### Aluminium-doped crystals that contain oxygen and their calculated distance to the site's neighbours and change in volume per atom

Using the unnamed code with PBE, the distance to the site's neighbours and change in volume per atom were calculated for 11 aluminium-doped crystals that contain oxygen, and the results are collected below.

```json
[
  {"crystal": "MgHfSi2O7", "crystal structure": "C2", "defect": "Al-doped, cell of 44 atoms", "mean distance to neighbours (Å)": 1.987, "change in volume (%)": -1.589},
  {"crystal": "ZnSnO3", "crystal structure": "R3c", "defect": "Al-doped, cell of 40 atoms", "mean distance to neighbours (Å)": 1.979, "change in volume (%)": -2.200},
  {"crystal": "Y2Ge2O7", "crystal structure": "Fd-3m", "defect": "Al-doped, cell of 44 atoms", "mean distance to neighbours (Å)": 1.941, "change in volume (%)": -0.035},
  {"crystal": "CoPdO2", "crystal structure": "R-3m", "defect": "Al-doped, cell of 28 atoms", "mean distance to neighbours (Å)": 1.903, "change in volume (%)": 0.114},
  {"crystal": "SiGeO4", "crystal structure": "Cmmm", "defect": "Al-doped, cell of 48 atoms", "mean distance to neighbours (Å)": 1.898, "change in volume (%)": 0.935},
  {"crystal": "SiO2", "crystal structure": "P4_2/mnm", "defect": "Al-doped, cell of 24 atoms", "mean distance to neighbours (Å)": 1.873, "change in volume (%)": 1.727},
  {"crystal": "Zn2In2CdO6", "crystal structure": "R3m", "defect": "Al-doped, cell of 44 atoms", "mean distance to neighbours (Å)": 1.832, "change in volume (%)": -0.701},
  {"crystal": "HfTiPb2O6", "crystal structure": "P4mm", "defect": "Al-doped, cell of 40 atoms", "mean distance to neighbours (Å)": 1.827, "change in volume (%)": 0.208},
  {"crystal": "Mg3Zn5O8", "crystal structure": "Cm", "defect": "Al-doped, cell of 32 atoms", "mean distance to neighbours (Å)": 1.816, "change in volume (%)": -0.011},
  {"crystal": "MgZnO2", "crystal structure": "P-4m2", "defect": "Al-doped, cell of 32 atoms", "mean distance to neighbours (Å)": 1.814, "change in volume (%)": 0.079},
  {"crystal": "ZnCdO2", "crystal structure": "P3m1", "defect": "Al-doped, cell of 48 atoms", "mean distance to neighbours (Å)": 1.810, "change in volume (%)": -1.621}
]
```

The largest distance to the site's neighbours in the table belongs to Al-doped MgHfSi2O7 (1.987 Å). The smallest belongs to Al-doped ZnCdO2 (1.810 Å). No clear relation between distance to the site's neighbours and change in volume per atom is evident in this table. A close agreement in distance to the site's neighbours between Al-doped MgZnO2 (1.814 Å) and Al-doped ZnCdO2 (1.810 Å) is not reflected in their change in volume per atom, which is 0.079 % for Al-doped MgZnO2 and -1.621 % for Al-doped ZnCdO2.